## Crystals that contain cadmium: shear modulus, volume per atom and transverse speed of sound

Here are the calculated shear modulus, volume per atom and transverse speed of sound of 9 crystals that contain cadmium. Method: PBE, run in GPAW 26.7.0. The mean atomic mass was not computed. It is taken from each formula.

| crystal | shear modulus (GPa) | volume per atom (Å³) | transverse speed of sound (km/s) | mean atomic mass (u) |
|---|---|---|---|---|
| CdZnS2 (Pmc2_1) | 24 | 22.873 | 2.3 | 60 |
| GaCd2CuS4 (I-42m) | 24 | 22.502 | 2.3 | 61 |
| Na2Li4CdCl8 (I4/mmm) | 12 | 21.026 | 2.2 | 31 |
| MgCdSeS (Pmm2) | 17 | 26.229 | 2.1 | 62 |
| ZnCd2Se3 (P3m1) | 18 | 27.498 | 1.8 | 88 |
| CdO (zinc blende) | 18 | 16.842 | 1.7 | 64 |
| ZnCd2Te3 (I-4m2) | 16 | 33.600 | 1.7 | 112 |
| Cd2HgTe2S (P3m1) | 14 | 32.651 | 1.5 | 119 |
| CdAu (WC type) | 17 | 19.637 | 1.1 | 155 |

Crystals with a higher transverse speed of sound mostly have a lower mean atomic mass. The trend fails for GaCd2CuS4 and Na2Li4CdCl8. GaCd2CuS4 has the higher transverse speed of sound of the two, 2.3 km/s against 2.2 km/s. Still, its mean atomic mass is higher, at 61 u against 31 u. Crystals that contain sulfur (4 of them) average 2.0 km/s in transverse speed of sound, the rest 1.7 km/s.

PBE tends to overestimate volumes slightly. This makes the densities slightly too low.